For 13 point defects in crystals that contain silicon, the maximum atomic spin moment and gap between filled and empty levels given here were calculated with r2SCAN, using VASP 6.6.1.

| crystal | crystal structure | defect | max. spin moment of an atom (μB) | gap between filled and empty levels (eV) |
|---|---|---|---|---|
| Hf2SiGeO8 | I-4 | Nb-doped, cell of 24 atoms | 0.803 | 1.603 |
| La2Si2O7 | P2_1/m | N-doped, cell of 44 atoms | 0.566 | 1.469 |
| SiO2 | P3_221 | 4.17% Li | 0.668 | 0.491 |
| LiSi2N3 | Cmc2_1 | Si vacancy, cell of 35 atoms | 1.062 | 0.347 |
| SiGe5N8 | I-4 | N vacancy (next to 2 Ge and 1 Si), cell of 27 atoms | 0.251 | 0.314 |
| Si3SnO8 | Immm | Bi-doped, cell of 48 atoms | 0.256 | 0.158 |
| Si2GeO6 | C2 | Al-doped, cell of 36 atoms | 0.213 | 0.032 |
| SrCaSi | Pnma | Sr vacancy, cell of 23 atoms | 0.168 | 0.000 |
| In2Si2O7 | C2/m | Zn-doped, cell of 33 atoms | 0.134 | 0.000 |
| BaSi6N8O | Imm2 | Al-doped, cell of 32 atoms | 0.114 | 0.000 |
| MgZnSiO4 | Imma | Zn vacancy, cell of 27 atoms | 0.211 | 0.000 |
| ZnSiO3 | R-3 | In-doped, cell of 40 atoms | 0.098 | 0.000 |
| Mg4SiSnO8 | F-43m | 6.25% P | 0.373 | 0.000 |

With 1.062 μB, the Si vacancy in LiSi2N3 shows the largest maximum atomic spin moment of the set, while In-doped ZnSiO3, with 0.098 μB, shows the smallest. Crystals with a larger maximum atomic spin moment tend, on the whole, to have a larger gap between filled and empty levels as well. Mg4SiSnO8 with 6.25% P and Al-doped Si2GeO6 illustrate that the relation is not strict: Mg4SiSnO8 with 6.25% P has the larger maximum atomic spin moment of the two (0.373 μB against 0.213 μB), yet the smaller gap between filled and empty levels (0.000 eV against 0.032 eV).